Below are the densities of states near the Fermi level of 12 crystals of space group P-3m1. They were calculated with PW91. The program was GPAW. The crystal structures had been relaxed beforehand with a different method, PBE. The formula of each crystal gives its mean atomic mass. No calculation is involved in that value.

```json
[
  {"crystal": "Au2PtSnO4", "DOS within 0.2 eV of the Fermi level (states/eV per atom)": 0.33, "mean atomic mass (u)": 96.47},
  {"crystal": "HfMnIn2Si2", "DOS within 0.2 eV of the Fermi level (states/eV per atom)": 0.65, "mean atomic mass (u)": 86.54},
  {"crystal": "Au2SnPbO4", "DOS within 0.2 eV of the Fermi level (states/eV per atom)": 0.36, "mean atomic mass (u)": 97.98},
  {"crystal": "Co2PdSi6", "DOS within 0.2 eV of the Fermi level (states/eV per atom)": 0.25, "mean atomic mass (u)": 43.64},
  {"crystal": "LiAgSn2", "DOS within 0.2 eV of the Fermi level (states/eV per atom)": 0.39, "mean atomic mass (u)": 88.06},
  {"crystal": "VMoN2", "DOS within 0.2 eV of the Fermi level (states/eV per atom)": 0.50, "mean atomic mass (u)": 43.73},
  {"crystal": "TiNbAlC", "DOS within 0.2 eV of the Fermi level (states/eV per atom)": 0.32, "mean atomic mass (u)": 44.94},
  {"crystal": "HfTiIn2Si2", "DOS within 0.2 eV of the Fermi level (states/eV per atom)": 0.79, "mean atomic mass (u)": 85.36},
  {"crystal": "ZrHfIn2Si2", "DOS within 0.2 eV of the Fermi level (states/eV per atom)": 0.74, "mean atomic mass (u)": 92.59},
  {"crystal": "HfTaIn2Si2", "DOS within 0.2 eV of the Fermi level (states/eV per atom)": 0.47, "mean atomic mass (u)": 107.54},
  {"crystal": "HfNbIn2Si2", "DOS within 0.2 eV of the Fermi level (states/eV per atom)": 0.40, "mean atomic mass (u)": 92.87},
  {"crystal": "HfMoN2", "DOS within 0.2 eV of the Fermi level (states/eV per atom)": 0.29, "mean atomic mass (u)": 75.61}
]
```

The density of states near the Fermi level ranges from 0.25 states/eV per atom for Co2PdSi6 to 0.79 states/eV per atom for HfTiIn2Si2. Sorting these crystals by mean atomic mass gives no clear pattern in the density of states near the Fermi level. The 5 crystals that contain indium have a mean density of states near the Fermi level of 0.61 states/eV per atom. The remaining crystals have a mean of 0.35 states/eV per atom. In mean atomic mass, ZrHfIn2Si2 and HfNbIn2Si2 hardly differ (92.59 u and 92.87 u). In density of states near the Fermi level they differ clearly (0.74 states/eV per atom and 0.40 states/eV per atom).